### Exercise on crystals that contain oxygen: effective hole mass and minimum direct gap

For this exercise we calculated the effective hole mass and minimum direct gap of 7 crystals that contain oxygen with RPBE, using VASP, and collected the results in the table. The structures used here were not relaxed with the same method: they had been relaxed with PBE beforehand. Mind that the mean atomic mass was not calculated in the same sense as the other columns: it is fixed by the chemical formula.

| crystal | structure | hole mass (mₑ) | minimum direct gap (eV) | mean atomic mass (u) |
|---|---|---|---|---|
| AuReO4 | I4_1/a | 2.191 | 1.60 | 74.53 |
| AlInCdO4 | R3m | 2.812 | 1.18 | 45.46 |
| NbBiO4 | I-4m2 | 0.796 | 1.88 | 60.98 |
| NaLiNb2O6 | R3 | 2.734 | 3.25 | 31.17 |
| AlGaIn2O6 | R3 | 1.749 | 2.08 | 42.23 |
| NaLaZr2O6 | I-42m | 1.281 | 3.77 | 44.03 |
| ZrHf2Si4SnO16 | Immm | 1.642 | 2.17 | 38.97 |

The minimum direct gap is largest for NaLaZr2O6, at 3.77 eV, and smallest for AlInCdO4, at 1.18 eV. Crystals with a higher mean atomic mass mostly have a smaller minimum direct gap, although this is a tendency rather than a strict rule. Compare NaLaZr2O6 with ZrHf2Si4SnO16. Although NaLaZr2O6 has the higher mean atomic mass of the two (44.03 u against 38.97 u), its minimum direct gap of 3.77 eV is larger than the 2.17 eV of ZrHf2Si4SnO16.